For 14 crystals of space group P2/m, the table gives the density, density of states near the Fermi level and mean nearest-neighbour distance as obtained from r2SCAN calculations carried out with VASP 6.6.1. Unlike the other columns, the mean atomic mass needs no calculation. It is fixed by the formula alone.

```
crystal     density (g/cm³)  mean atomic mass (u)  DOS within 0.2 eV of the Fermi level (states/eV per atom)  mean nearest-neighbour distance (Å)
TiRe7                  18.9                   169                                                       0.82                                2.645
TaW2Mo                 16.5                   161                                                       0.35                                2.745
ReSnTe4                 7.8                   136                                                       0.44                                2.729
Ta2W2CN                16.1                   126                                                       0.43                                2.137
MnNiPdPt               12.3                   104                                                       0.59                                2.658
TiNb7                   8.1                    87                                                       1.40                                2.803
Ta2S5                   5.0                    75                                                       0.49                                2.380
ZrPtP2Cl2               5.6                    70                                                       0.25                                2.385
TiTa2NbN4              11.1                    70                                                       0.43                                2.169
Ti4Sb2AsP               5.9                    68                                                       0.65                                2.550
Ti2NbSi2Ge              5.6                    53                                                       0.46                                2.576
AlCu                    5.7                    45                                                       0.30                                2.544
TiAl                    3.8                    37                                                       0.65                                2.713
Al5Ni                   3.7                    32                                                       0.35                                2.631
```

The highest density in the table belongs to TiRe7 (18.9 g/cm³), the lowest to Al5Ni (3.7 g/cm³). Crystals with a higher density tend to have a higher mean atomic mass as well, although the trend is not without exceptions.

Ti4Sb2AsP and Ta2S5 show that the rule can fail. The density is higher for Ti4Sb2AsP (5.9 g/cm³) than for Ta2S5 (5.0 g/cm³), whereas the mean atomic mass is lower for Ti4Sb2AsP (68 u) than for Ta2S5 (75 u). For Ta2S5 the mean atomic mass is the larger, yet its density is the lower. This follows from the room its atoms occupy, with a volume per atom of 24.63 Å³ compared with 18.88 Å³ for Ti4Sb2AsP. Dividing mass by volume, the larger volume outweighs the larger mass. Among the entries, 3 crystals contain aluminium. Their density averages 4.4 g/cm³, while the others average 10.3 g/cm³.